Calculated mean nearest-neighbour distance and work function for films that contain hafnium

This table gathers calculated mean nearest-neighbour distance and work function for 8 films that contain hafnium. The calculations were done in the unnamed plane-wave code with PBE.

```
crystal           crystal structure                    film  mean nearest-neighbour distance (Å)  work function (eV)
HfTiNi2Sn2(110)              Pmn2_1                   7.6 Å                                 2.52               4.000
Hf2Nb3N5(11-20)                   –  8 Å, Hf at the surface                                 2.14               3.902
HfNbAlC(10-10)                P-3m1                  11.1 Å                                 2.35               3.900
ZrHfSi2(100)                 P2_1/m                   5.3 Å                                 2.65               3.725
HfTa3V2C6(11-20)                  –  9 Å, Hf at the surface                                 2.13               3.701
Hf5Mn2Al3(11-20)                  –  8 Å, Mn at the surface                                 2.71               3.345
HfTi3B2C2(100)                    –  9 Å, Hf at the surface                                 2.02               3.268
HfAl(11-20)                 WC type                   7.7 Å                                 2.85               3.203
```

Sorting by work function leaves the mean nearest-neighbour distance without a clear pattern. Of the crystals in the table, HfTiNi2Sn2(110) has the largest work function, at 4.000 eV, and HfAl(11-20) has the smallest work function, at 3.203 eV.